### Table of outward shift of the neighbours and maximum shift of a host atom for point defects in crystals that contain gallium

The table below lists the outward shift of the neighbours and maximum shift of a host atom of 8 point defects in crystals that contain gallium, which I calculated with MACE-MPA-0 in MACE.

```
crystal   crystal structure                                                                                       defect  mean outward shift of neighbours (Å)  max. shift of a host atom (Å)
LaGa3Pd2             P6/mmm                                                          Ga-on-Pd antisite, cell of 36 atoms                                  0.05                            0.1
Ga2NiS4                   –                                                          Ni vacancy, sheet, cell of 27 atoms                                  0.05                            0.1
AlGaSbP                 R3m                                                                 Ga vacancy, cell of 27 atoms                                 −0.32                            0.4
GaN               rock salt                                                                  N vacancy, cell of 31 atoms                                  0.01                            0.0
GaAlAs2                  Cm                                                   Al vacancy (site 1 of 3), cell of 35 atoms                                 −0.20                            0.2
TiAlGa               I4_1md                            Ti-on-Al antisite (next to 2 Al, 6 Ga and 4 Ti), cell of 24 atoms                                  0.00                            0.1
GaBSb2                  R3m                                          Sb vacancy (next to 1 B and 3 Ga), cell of 27 atoms                                 −0.35                            0.7
GaAlP2                  R3m  Ga-on-Al antisite (site 1 of 2), −2.4% biaxial strain in the (0001) plane, cell of 32 atoms                                  0.00                            0.0
```

There is a general tendency for the outward shift of the neighbours to be smaller when the maximum shift of a host atom is larger. For the Ga-on-Pd antisite in LaGa3Pd2 and the Ga-on-Al antisite in GaAlP2, the trend is reversed: the Ga-on-Pd antisite in LaGa3Pd2 has the larger maximum shift of a host atom of the two (0.1 Å and 0.0 Å), but the outward shift of the neighbours of the Ga-on-Pd antisite in LaGa3Pd2 (0.05 Å) is larger than that of the Ga-on-Al antisite in GaAlP2 (0.00 Å).